# Table of mean nearest-neighbour distance and energy above the bulk for sheets that contain copper

Calculated data: mean nearest-neighbour distance and energy above the bulk of 10 sheets that contain copper. Method: PET-OMat-S+D3(BJ). Program: UPET 0.3.1.

| crystal | form | mean nearest-neighbour distance (Å) | energy above the bulk (J/m²) |
|---|---|---|---|
| Cu2SO4 | 3 layers | 1.60 | 0.61 |
| CuCl | 4 layers | 2.15 | 0.35 |
| Al2Cu2Bi2S3Cl8 | single layer | 2.23 | 0.24 |
| Cu2WSe2S2 | single layer | 2.30 | 0.44 |
| InCuP2Se6 | single layer | 2.31 | 0.34 |
| CuTe2Cl | 2 layers | 2.43 | 0.47 |
| GaCuBr4 | 3 layers | 2.54 | 0.26 |
| CuAgI2 | single layer | 2.71 | 0.36 |
| GaCuI4 | single layer | 2.75 | 0.29 |
| InCuTe2 | single layer | 2.80 | 0.48 |

There is no clear link between mean nearest-neighbour distance and energy above the bulk here.